The table below holds the change in volume per atom and distance to the site's neighbours for 9 point defects in crystals that contain selenium. All values are computed with PBE in GPAW.

```
crystal     crystal structure                                             defect  change in volume (%)  mean distance to neighbours (Å)
Ga2CdSe4                  I-4    25% Si, −0.5% biaxial strain in the (001) plane                 1.134                            2.344
ZnSe                    I-4m2    12.5% In, −1% biaxial strain in the (001) plane                 4.125                            2.670
FeTeSe                 Pmn2_1                                           12.5% Mn                 0.660                            2.500
Cu2ZnSnSe4              I-42m                         Ni-doped, cell of 32 atoms                -0.461                            2.352
ZnHgTeSe                 Pmm2                                              25% I                 3.378                            3.024
ZnCu2GeSe4              I-42m                         Mn-doped, cell of 32 atoms                 1.670                            2.503
Li2Se            antifluorite  12.5% Zn, +0.5% biaxial strain in the (110) plane                 3.086                            2.744
PdSe2                    Pa-3                         Bi-doped, cell of 24 atoms                 1.627                            2.738
KNaSe                    Pnma                                             25% Cd                 2.208                            2.970
```

As a rule, the distance to the site's neighbours is larger where the change in volume per atom is larger, though not in every case. Against this tendency, the distance to the site's neighbours of ZnSe with 12.5% In (2.670 Å) is smaller than that of KNaSe with 25% Cd (2.970 Å), although ZnSe with 12.5% In has a larger change in volume per atom (4.125 % against 2.208 %).